Mean nearest-neighbour distance, minimum direct gap and effective hole mass across crystals of four elements

Below are 16 crystals of four elements. The mean nearest-neighbour distance, minimum direct gap and effective hole mass in the table come from PBEsol calculations run in VASP.

```
crystal     structure  mean nearest-neighbour distance (Å)  minimum direct gap (eV)  hole mass (mₑ)
K2LaLuTe4        C2/m                                 3.16                    1.423             0.4
Cs2AgAsBr6      Fm-3m                                 2.89                    1.785             0.3
Sr8Sb4H2O      I4/mmm                                 2.74                    0.944             0.4
TiCdCu2Te4      I-42m                                 2.60                    0.428             0.4
Sr6GeCO2         Imm2                                 2.60                    0.742             0.5
InCdSbS4          I-4                                 2.51                    1.427             0.6
Al2Ag2SeS3         C2                                 2.34                    1.628             0.5
HfSnSO2        P4/mmm                                 2.30                    0.623             0.1
MgBe3Ge4P8         C2                                 2.22                    0.991             0.3
BaCaZr2O6        Cmmm                                 2.20                    3.253             1.2
Cs2SiCl2F4     I4/mmm                                 2.18                    5.435             2.0
TaPb2BiO6        Amm2                                 2.07                    1.783             0.6
MgZn4CdO6        P3m1                                 1.99                    0.298             0.6
YZnGaO4           R3m                                 1.98                    2.451             1.6
Na2AlGaO4          Pc                                 1.92                    3.430             3.0
HfSi3PbO9       P-6c2                                 1.73                    3.869             1.1
```

HfSi3PbO9 sits at the low end with a mean nearest-neighbour distance of 1.73 Å, and K2LaLuTe4 at the high end with 3.16 Å. The mean nearest-neighbour distance and the effective hole mass tend to move in opposite directions in this table.

Sr6GeCO2 has a larger mean nearest-neighbour distance than MgBe3Ge4P8 (2.60 Å vs. 2.22 Å), yet the effective hole mass of Sr6GeCO2 is larger: 0.5 mₑ vs. 0.3 mₑ. MgBe3Ge4P8 and Cs2SiCl2F4 have nearly the same mean nearest-neighbour distance (2.22 Å and 2.18 Å), but clearly different effective hole masses: 0.3 mₑ and 2.0 mₑ.